**Table of crystals that contain niobium with transverse speed of sound and density**

Below are 10 crystals that contain niobium. The columns give their transverse speed of sound and density. These values come from PBEsol calculations in Quantum ESPRESSO.

\begin{tabular}{lrr}
\hline
crystal & transverse speed of sound (km/s) & density (g/cm³) \\
\hline
LiNbO3 (Cmcm) & 2.13 & 3.54 \\
LiNbO3 (cubic perovskite) & 4.97 & 4.07 \\
BaCaNb2O6 (Fm-3m) & 3.83 & 5.81 \\
NbAl (Cmmm) & 3.50 & 6.08 \\
TiNb2B6 (R-3m) & 6.25 & 6.22 \\
Nb2Cd2O7 (Fd-3m) & 3.59 & 6.24 \\
Zr2NbB6 (R-3m) & 6.03 & 6.46 \\
NbS (WC type) & 3.98 & 6.85 \\
NbRu3 (Cu3Au type) & 3.51 & 11.53 \\
NbWMo2 (Heusler) & 3.12 & 12.29 \\
\hline
\end{tabular}

The density ranges from 3.54 g/cm³ to 12.29 g/cm³. The low end is LiNbO3 (Cmcm). The high end is NbWMo2. No clear link between the density and the transverse speed of sound appears in this table. The 4 crystals that contain oxygen have a mean density of 4.92 g/cm³. The remaining crystals average 8.24 g/cm³. A similar density does not mean a similar transverse speed of sound. TiNb2B6 and Nb2Cd2O7 show this. Their densities are 6.22 g/cm³ and 6.24 g/cm³, their transverse speeds of sound 6.25 km/s and 3.59 km/s.